For 12 crystals that contain lead, the table gives the band gaps. These are calculated values, obtained with vdW-DF-cx in SIESTA. The crystal structures were relaxed beforehand with PBE, a different method from the one used for the values here. Unlike the other columns, the mean atomic mass comes from the formula alone and needs no calculation.

```
crystal               mean atomic mass (u)  band gap (eV)
ZrSnPb2O6 (Pmm2)                      72.0           2.47
BaMnPbAs (Imm2)                      118.6           0.00
NbSnPb2O6 (Pmm2)                      72.2           0.00
HfSnPb2O6 (Pmm2)                      80.8           2.02
Tl2CuPb2O6 (I4/mmm)                   89.3           0.00
Sr4PdPb (Pmn2_1)                     110.7           0.00
TiSnPb2O6 (P4/mmm)                    67.7           1.85
Sr4Zr2SnPbO12 (P4/m)                  52.5           1.62
RuSnPb2O6 (Pmm2)                      73.0           0.00
Sr2MgNb2PbO9 (P-3m1)                  49.1           2.81
ZrTiPb2O6 (Pmm2)                      64.9           2.50
TiSnPb2O6 (Pmm2)                      67.7           1.71
```

There is a general tendency for a larger band gap to go with a lower mean atomic mass. Do not expect it to hold for every pair. Compare ZrSnPb2O6 with Sr4Zr2SnPbO12. The band gap is 2.47 eV for ZrSnPb2O6 and 1.62 eV for Sr4Zr2SnPbO12, so ZrSnPb2O6 has the larger band gap. Even so, its mean atomic mass is higher: 72.0 u against 52.5 u. HfSnPb2O6 is another exception. Its band gap is larger than that of NbSnPb2O6 (2.02 eV against 0.00 eV), yet its mean atomic mass, at 80.8 u, is higher than the 72.2 u of NbSnPb2O6. The series TiSnPb2O6 (Pmm2) 1.71 eV, ZrSnPb2O6 2.47 eV, HfSnPb2O6 2.02 eV replaces one element by the next one down its group each time. The band gap does not change in one direction throughout. The 3 crystals that contain zirconium have a mean band gap of 2.20 eV. The others average 0.93 eV.